## Table of crystals of three elements with refractive index, density and mean nearest-neighbour distance

The table holds 8 crystals of three elements. It lists their refractive index, density and mean nearest-neighbour distance. VASP was used to compute these with LDA. Densities from LDA are usually slightly too high. The reason is that its volumes are slightly smaller than measured.

| crystal | long-wavelength refractive index | density (g/cm³) | mean nearest-neighbour distance (Å) |
|---|---|---|---|
| HfRhSb (half-Heusler) | 3.945 | 11.3 | 2.679 |
| Al4GaAs5 (Imm2) | 3.191 | 4.1 | 2.440 |
| CaTiO3 (I4/mcm) | 2.528 | 4.2 | 2.018 |
| TiSnO4 (I4_1md) | 2.424 | 5.8 | 1.955 |
| RbAg3Cl4 (Pm-3m) | 2.197 | 5.2 | 2.808 |
| Li3PS4 (I-42m) | 2.121 | 2.0 | 2.172 |
| Cs3KCl4 (Im-3m) | 1.751 | 4.0 | 3.393 |
| BPO4 (P3_121) | 1.687 | 3.1 | 1.466 |

HfRhSb has the highest refractive index in the table, at 3.945. BPO4 has the lowest, at 1.687. The refractive index mostly grows with the density. A few crystals may break this pattern. TiSnO4 and Al4GaAs5 go against this tendency. TiSnO4 has the higher density, 5.8 g/cm³ against 4.1 g/cm³. Yet its refractive index is lower, 2.424 against 3.191.